### Minimum direct gaps of crystals of space group P3m1

We calculated minimum direct gaps for 16 crystals of space group P3m1 with PBE+D3, using GPAW 26.7.0, and put the results in the table below. The atomic positions and cells were relaxed with PBEsol first. Just to be clear, the mean atomic mass comes from the formula, not from the calculations.

| crystal | minimum direct gap (eV) | mean atomic mass (u) |
|---|---|---|
| Zn3CdO4 | 0.19 | 46.57 |
| MgGeN2 | 0.26 | 31.24 |
| Zn2TeS | 0.33 | 72.60 |
| InAlSb2 | 0.34 | 96.33 |
| Zn3Hg3SeS5 | 0.45 | 86.43 |
| MgZn2CdO4 | 0.48 | 41.43 |
| GaAlSb2 | 0.50 | 85.06 |
| GaAs3N4 | 0.56 | 43.81 |
| GaIn2P3 | 0.66 | 65.38 |
| GaInP2 | 0.72 | 61.62 |
| ZnCdSe2 | 0.76 | 83.93 |
| Zn2Cd2SeS3 | 0.77 | 66.34 |
| Zn3CdSe4 | 0.92 | 78.05 |
| AlGaInP3 | 1.18 | 50.74 |
| Zn3Cd3SeS5 | 1.24 | 64.39 |
| MgCdS2 | 2.02 | 50.21 |

- The range of minimum direct gap runs from 0.19 eV for Zn3CdO4 up to 2.02 eV for MgCdS2.
- Sorting by mean atomic mass doesn't put minimum direct gap in any recognisable order here.
- With mean atomic mass at 50.74 u and 50.21 u, AlGaInP3 and MgCdS2 are practically twins there, but not in minimum direct gap, where they have 1.18 eV and 2.02 eV.